The table lists 12 crystals that contain nitrogen with their maximum zone-centre phonon frequency without LO shift, density of states near the Fermi level, density and volume per atom. All values were calculated with PBEsol in the unnamed plane-wave code. Whether every crystal in this list can be made is not shown by these calculations. Some are known only on paper.

\begin{tabular}{lrrrr}
\hline
crystal & max. phonon at Γ, no LO shift (cm⁻¹) & DOS within 0.2 eV of the Fermi level (states/eV per atom) & density (g/cm³) & volume per atom (Å³) \\
\hline
La3ScN (Pm-3m) & 257.23 & 1.07 & 6.000 & 26.329 \\
Th2SbN2 (I4/mmm) & 553.89 & 0.21 & 9.300 & 21.921 \\
AlMo4SiN2 (P-6m2) & 614.88 & 0.97 & 7.844 & 12.355 \\
Zr2HfC2N (P3m1) & 637.78 & 0.17 & 8.976 & 12.301 \\
Hf3MoN4 (P-6m2) & 635.42 & 0.51 & 12.986 & 10.988 \\
Ta2NbN3 (Amm2) & 591.18 & 0.06 & 12.922 & 10.641 \\
TaMoCN (P4/mmm) & 503.62 & 0.52 & 12.130 & 10.367 \\
HfCrN2 (P-6m2) & 660.52 & 0.52 & 10.823 & 9.915 \\
Ti2MoCN2 (I4mm) & 697.43 & 0.42 & 6.631 & 9.670 \\
Ti3NbN4 (P4/mmm) & 604.87 & 0.41 & 6.302 & 9.635 \\
HfV3CN3 (P4mm) & 683.36 & 0.76 & 8.451 & 9.465 \\
Ti3SiCN3 (P4mm) & 670.74 & 0.30 & 5.132 & 9.130 \\
\hline
\end{tabular}

Crystals with a larger volume per atom mostly have a lower maximum zone-centre phonon frequency without LO shift. AlMo4SiN2 and TaMoCN break the tendency. With 12.355 Å³, AlMo4SiN2 has a larger volume per atom than TaMoCN, which has 10.367 Å³. Yet the maximum zone-centre phonon frequency without LO shift of AlMo4SiN2, 614.88 cm⁻¹, is higher than that of TaMoCN, 503.62 cm⁻¹. Zr2HfC2N and Ti3NbN4 form one more exception. The volume per atom is larger for Zr2HfC2N (12.301 Å³) than for Ti3NbN4 (9.635 Å³). The maximum zone-centre phonon frequency without LO shift, however, is higher for Zr2HfC2N. It is 637.78 cm⁻¹, compared with 604.87 cm⁻¹ for Ti3NbN4. Of all crystals in the table, Ti2MoCN2 has the highest maximum zone-centre phonon frequency without LO shift and La3ScN the lowest.